Results for crystals that contain selenium: minimum direct gaps

The table lists the minimum direct gaps of 10 crystals that contain selenium, calculated with r2SCAN in VASP 6.6.1. All structures had been relaxed with PBEsol prior to these calculations. The column of mean atomic mass is derived from the formula alone.

| crystal | mean atomic mass (u) | minimum direct gap (eV) |
|---|---|---|
| Na2CdSnSe4 (I-42m) | 74.1 | 2.125 |
| La8Se3S3N4 (Pm) | 83.4 | 1.844 |
| AlGaIn2Se6 (R3) | 80.0 | 0.370 |
| ZnCu2GeSe4 (I-4) | 72.6 | 0.288 |
| Sr2TeSeO6 (Pm) | 47.8 | 3.042 |
| Na5YSe2S2 (P2_1) | 42.6 | 3.351 |
| Pb3SeS2 (I4/mmm) | 127.4 | 0.496 |
| Mg4Se3S (Pm) | 45.8 | 3.484 |
| TlBiSe2 (R-3m) | 142.8 | 0.228 |
| MgPb2Se2S (Immm) | 104.8 | 1.410 |

At the extremes of minimum direct gap lie Mg4Se3S, with 3.484 eV, and TlBiSe2, with 0.228 eV. In most cases, the minimum direct gap is smaller where the mean atomic mass is higher. La8Se3S3N4 departs from this trend: its mean atomic mass of 83.4 u exceeds the 72.6 u of ZnCu2GeSe4, yet its minimum direct gap of 1.844 eV is larger than the 0.288 eV of ZnCu2GeSe4.